# Density, volume per atom and band gap of crystals that contain silver: Calculated Values

This table covers 12 crystals that contain silver. Their density, volume per atom and band gap come from PBEsol+D3 calculations run in SIESTA 5.4.2. Of the quantities shown, the mean atomic mass is the one set by the formula alone.

| crystal | structure | density (g/cm³) | volume per atom (Å³) | mean atomic mass (u) | band gap (eV) |
|---|---|---|---|---|---|
| K2AgSbCl6 | Fm-3m | 3.1 | 27.7 | 52.1 | 1.03 |
| AlAgSeS | I2_12_12_1 | 4.6 | 22.0 | 61.5 | 1.71 |
| LiAgS | P4_2/mmc | 4.8 | 17.1 | 49.0 | 0.39 |
| Al2AgAuS4 | I-4 | 5.0 | 20.3 | 60.9 | 1.55 |
| CdAg2SnS4 | I-42m | 5.1 | 23.4 | 71.9 | 0.24 |
| NaAgF2 | R-3m | 5.3 | 13.3 | 42.2 | 1.31 |
| Ag2SiF6 | Fm-3m | 5.5 | 12.0 | 39.8 | 2.23 |
| Na4Ag4Te2SeS | I4mm | 5.6 | 21.9 | 74.1 | 0.23 |
| Na2Ag2TeSe | P4mm | 5.8 | 22.4 | 78.0 | 0.21 |
| AgCl | rock salt | 6.0 | 19.8 | 71.7 | 0.94 |
| GaAg2BTe4 | I-4 | 6.3 | 26.5 | 100.8 | 0.97 |
| AlAgO2 | R-3m | 6.4 | 10.9 | 41.7 | 1.49 |

The largest volume per atom in the table belongs to K2AgSbCl6, at 27.7 Å³, and the smallest to AlAgO2, at 10.9 Å³. Where the mean atomic mass is higher, the volume per atom is usually larger too.

Compare Na4Ag4Te2SeS with K2AgSbCl6: the mean atomic mass is 74.1 u against 52.1 u, while the volume per atom is 21.9 Å³ against 27.7 Å³, so Na4Ag4Te2SeS has the smaller volume per atom despite the higher mean atomic mass. A mean volume per atom of 23.6 Å³ holds for the 3 crystals that contain tellurium. The remaining ones average 18.5 Å³.